## On the Debye temperature and elastic constant C13 of crystals that contain copper

The table below lists the Debye temperature and elastic constant C13 of 11 crystals that contain copper, as calculated with MACE-MPA-0 in MACE 0.3.16.

```
crystal    structure  elastic Debye temperature (K)  C13 (GPa)
CuAgIBr          R3m                            135       27.8
ScCuTe2         P3m1                            221       38.8
GaTlCu2S4      I-42m                            257       51.4
CuAg2Sn        I-4m2                            156       67.6
CoCu5          P-3m1                            356       75.5
AlInCu2O4      P-3m1                            400       87.8
TiCuAgRu        P4mm                            255       90.2
CuRh         WC type                            374      106.6
Nb2CuRu       P4/mmm                            307      119.0
TiAlCu2       P4/mmm                            420      123.7
Fe3Co2Cu7      P-4m2                            390      130.6
```

Of the crystals in the table, Fe3Co2Cu7 had the highest elastic constant C13, at 130.6 GPa, and CuAgIBr the lowest, at 27.8 GPa. Crystals with a higher elastic constant C13 tended to have a higher Debye temperature as well. One exception was Nb2CuRu, whose elastic constant C13 of 119.0 GPa was higher than the 87.8 GPa of AlInCu2O4, while its Debye temperature, 307 K, was lower than that of AlInCu2O4, 400 K.